Using FLEUR, we computed the maximum atomic spin moments of 6 crystals of space group P-3m1 that contain oxygen at the PBE level. The results are listed in the table. The mean atomic mass listed in the table is not a calculated quantity but follows directly from the chemical formula.

| crystal | mean atomic mass (u) | max. spin moment of an atom (μB) |
|---|---|---|
| Na2CoNiO4 | 28 | 0.802 |
| NaLiNi4O6 | 30 | 1.183 |
| Zn2NiO3 | 40 | 1.559 |
| Gd2O3 | 72 | 6.891 |
| Gd2SeO2 | 85 | 6.899 |
| Gd2SO2 | 76 | 6.902 |

The maximum atomic spin moment and the mean atomic mass are positively correlated: where the maximum atomic spin moment is larger, the mean atomic mass is usually higher too. Comparing Gd2SO2 and Gd2SeO2 shows a deviation from this behaviour, since Gd2SO2 combines a larger maximum atomic spin moment (6.902 μB against 6.899 μB) with a mean atomic mass that is lower (76 u against 85 u).